For 9 point defects in crystals that contain sulfur, distance to the site's neighbours and change in volume per atom were computed at the PBE+D3(BJ) level using VASP 6.6.1 and are summarized in the table.

```
crystal	crystal structure	defect	mean distance to neighbours (Å)	change in volume (%)
SnS2	P6_3mc	Br-doped, cell of 24 atoms	2.8635	2.32
WMo2S6	Cm	Bi-doped, cell of 27 atoms	2.6608	5.05
TiSnTeS3	P3m1	16.7% P, −0.5% biaxial strain in the (0001) plane	2.6550	-0.13
W2SeS3	P3m1	16.7% Cl	2.5863	1.04
TiMoSeS3	P3m1	In-doped, cell of 24 atoms	2.5756	2.48
Nb2SeS3	P3m1	25% Ta	2.5260	0.28
W2Mo2Se5S3	P3m1	V-doped, cell of 36 atoms	2.4706	-0.48
W4TeS7	P3m1	Ta-doped, cell of 36 atoms	2.4469	0.54
MoSeS	P-6m2	25% N	2.0564	-4.32
```

Among the listed crystals, change in volume per atom is largest for Bi-doped WMo2S6 (5.05 %) and smallest for MoSeS with 25% N (−4.32 %). The data show a general trend of change in volume per atom rising with distance to the site's neighbours. TiSnTeS3 with 16.7% P deviates from this trend: its distance to the site's neighbours (2.6550 Å) exceeds that of In-doped TiMoSeS3 (2.5756 Å), yet its change in volume per atom (−0.13 %) is smaller than that of In-doped TiMoSeS3 (2.48 %). Distance to the site's neighbours is almost the same for Bi-doped WMo2S6 and TiSnTeS3 with 16.7% P (2.6608 Å, 2.6550 Å), whereas their change in volume per atom values are 5.05 % and −0.13 %.